For 9 films that contain ruthenium, the table gives the work function and surface energy as calculated with r2SCAN. The calculations were run in VASP.

```
crystal	crystal structure	film	work function (eV)	surface energy (J/m²)
ThRu2B2(001)	Fddd	7.5 Å	3.11	2.299
IrRu(11-20)	R-3m	5.4 Å	4.85	3.109
TiNbAl2Ru(110)	I4mm	6.5 Å	4.24	1.902
NiRuGe2(010)	Pmn2_1	11.2 Å	4.51	2.435
Rh2Ru5(100)	C2/m	8.8 Å	4.76	2.841
TiAl5Ru6(010)	Cmmm	19.0 Å	4.72	2.416
RuAs4(010)	P2_1/c	5.1 Å	4.67	0.835
Ti2CuRu(110)	P4/mmm	4.3 Å	4.23	2.018
NiRu(110)	P4/mmm	9.1 Å	4.88	2.785
```

The work function ranges from 3.11 eV for ThRu2B2(001) to 4.88 eV for NiRu(110). As a rule, a larger work function goes with a higher surface energy in this table, with some exceptions. RuAs4(010) and ThRu2B2(001) go against this. The work function of RuAs4(010) is larger (4.67 eV against 3.11 eV), but its surface energy is lower than that of ThRu2B2(001) (0.835 J/m² against 2.299 J/m²). Compare TiAl5Ru6(010) and RuAs4(010). Their work functions are 4.72 eV and 4.67 eV, nearly equal, but their surface energies are 2.416 J/m² and 0.835 J/m².